Comparing mean nearest-neighbour distance and formation energy across crystals of three elements

This table lists the mean nearest-neighbour distance and formation energy of 8 crystals of three elements. The values were calculated with PBE in Quantum ESPRESSO 7.5. The calculations did not produce the mean atomic mass. It was worked out from the formula.

```
crystal	mean nearest-neighbour distance (Å)	formation energy (eV/atom)	mean atomic mass (u)
Ti2NbN2 (R3m)	2.1259	-1.347	43.33
AlGaBi2 (P3m1)	2.7851	0.051	128.67
AlGa3O6 (Cm)	1.8748	-2.103	33.21
SiGeO4 (P2_1)	1.6435	-2.189	27.45
Al3Cu3Ir2 (P-6m2)	2.4687	-0.330	82.00
NbAsO5 (Cc)	1.8129	-1.753	35.40
Y4Sb2Se3 (P-43m)	2.8966	-1.004	92.90
LaAlPb (I4_1md)	2.9528	-0.376	124.36
```

The table spans values of the mean nearest-neighbour distance from 1.6435 Å to 2.9528 Å. The top value is found for LaAlPb. The bottom value is found for SiGeO4. Crystals with a higher mean atomic mass tend to have a larger mean nearest-neighbour distance as well. This is a general trend and not a strict rule. Comparing AlGaBi2 and Y4Sb2Se3 shows an exception. The mean atomic mass is higher for AlGaBi2 (128.67 u) than for Y4Sb2Se3 (92.90 u). The mean nearest-neighbour distance, however, is smaller for AlGaBi2 (2.7851 Å) than for Y4Sb2Se3 (2.8966 Å).